Crystals of space group P-6m2: elastic constant C12 and Young's modulus

The following table holds calculated elastic constant C12 and Young's modulus for 13 crystals of space group P-6m2. We run all calculations with PBEsol in VASP.

```
crystal,C12 (GPa),Young's modulus (GPa)
NbCo6W,202.4,371.79
Al3Cd,60.4,65.62
NiIr3,229.2,358.81
Ta2VN3,202.5,613.18
GaAg2Au,104.1,90.12
YGaN2,146.5,137.30
TaVC2,187.2,383.30
ScInN2,155.8,161.79
Ca2PBr,41.9,31.33
Y4P2Se3,66.4,50.63
Mg2PBr,49.2,37.04
CrMoCN,191.7,628.51
HfTiN2,157.2,405.27
```

Most crystals that have a higher elastic constant C12 also show a higher Young's modulus. Compare NiIr3 with CrMoCN: NiIr3 has the higher elastic constant C12, 229.2 GPa against 191.7 GPa, while its Young's modulus of 358.81 GPa is lower than the 628.51 GPa of CrMoCN. A mean Young's modulus of 39.67 GPa holds for the 3 crystals that contain phosphorus, against 321.57 GPa for the remaining ones. Of all crystals in the table, CrMoCN has the highest Young's modulus (628.51 GPa) and Ca2PBr the lowest (31.33 GPa).